## A table of electron affinity, ionisation energy and band gap for sheets that contain tellurium

Here we look at 8 sheets that contain tellurium. For each one, the table gives the electron affinity, ionisation energy and band gap as calculated with PBEsol using GPAW. These calculations start from structures that had already been relaxed with PBE.

```
crystal	electron affinity (eV)	ionisation energy (eV)	band gap (eV)
WMoTe2Se2	3.7	4.980	1.2
BiSbTe3	4.6	5.273	0.7
BiAsTeSe2	5.0	5.648	0.6
GeBiSbTe3Se	4.4	5.124	0.7
ZrHf3Te4Se4	4.8	4.867	0.0
Zr2Hf2Te3Se3S2	5.0	5.189	0.2
In2TeSe	3.7	5.021	1.3
Bi4Te2Se3S	5.0	5.693	0.7
```

The largest band gap belongs to In2TeSe, at 1.3 eV. At the other end sits ZrHf3Te4Se4, whose band gap of 0.0 eV is the smallest in the table. Next, compare band gap and electron affinity. In this table, a larger band gap usually goes along with a smaller electron affinity. Exceptions do occur, such as BiAsTeSe2 compared with ZrHf3Te4Se4. With 0.6 eV against 0.0 eV, BiAsTeSe2 has the larger band gap, but its electron affinity (5.0 eV) is larger than that of ZrHf3Te4Se4 (4.8 eV).